Here are 12 films that contain manganese with their net spin moment per atom and work function. None of these numbers were measured. They come from PBE calculations run in CP2K 2026.2. A separate method, PBEsol, was used earlier to relax the crystal structures.

```json
[
  {"crystal": "La2MnGa3Ge3(111)", "crystal structure": "–", "film": "10 Å, Ge at the surface", "net moment per atom (μB)": 0.3, "work function (eV)": 3.8},
  {"crystal": "BaNbMnAs2(100)", "crystal structure": "I-4m2", "film": "8.0 Å", "net moment per atom (μB)": 0.4, "work function (eV)": 3.7},
  {"crystal": "MnAl2Pt3(110)", "crystal structure": "–", "film": "13 Å, Mn at the surface", "net moment per atom (μB)": 0.7, "work function (eV)": 4.7},
  {"crystal": "Mn2AlGaGe2(001)", "crystal structure": "–", "film": "12 Å, Ga at the surface", "net moment per atom (μB)": 0.8, "work function (eV)": 4.9},
  {"crystal": "TaMn2Al(110)", "crystal structure": "Heusler", "film": "8.4 Å", "net moment per atom (μB)": 0.8, "work function (eV)": 4.7},
  {"crystal": "YMnAl(100)", "crystal structure": "–", "film": "10 Å, Al at the surface", "net moment per atom (μB)": 0.9, "work function (eV)": 3.6},
  {"crystal": "MnP(100)", "crystal structure": "Pnma", "film": "10.3 Å", "net moment per atom (μB)": 0.9, "work function (eV)": 4.6},
  {"crystal": "BaMn2P2(101)", "crystal structure": "I4/mmm", "film": "3.6 Å", "net moment per atom (μB)": 1.2, "work function (eV)": 4.0},
  {"crystal": "MnPtSb(110)", "crystal structure": "half-Heusler", "film": "6.5 Å", "net moment per atom (μB)": 1.3, "work function (eV)": 4.4},
  {"crystal": "MnNi3(111)", "crystal structure": "Cu3Au type", "film": "6.1 Å", "net moment per atom (μB)": 1.4, "work function (eV)": 4.8},
  {"crystal": "MnSb(11-20)", "crystal structure": "NiAs type", "film": "4.0 Å", "net moment per atom (μB)": 1.5, "work function (eV)": 4.4},
  {"crystal": "Mn3Sn(0001)", "crystal structure": "P6_3/mmc", "film": "4.2 Å", "net moment per atom (μB)": 2.3, "work function (eV)": 4.1}
]
```

The work function and the net spin moment per atom show no clear link in this table. The work function ranges from 3.6 eV for YMnAl(100) up to 4.9 eV for Mn2AlGaGe2(001).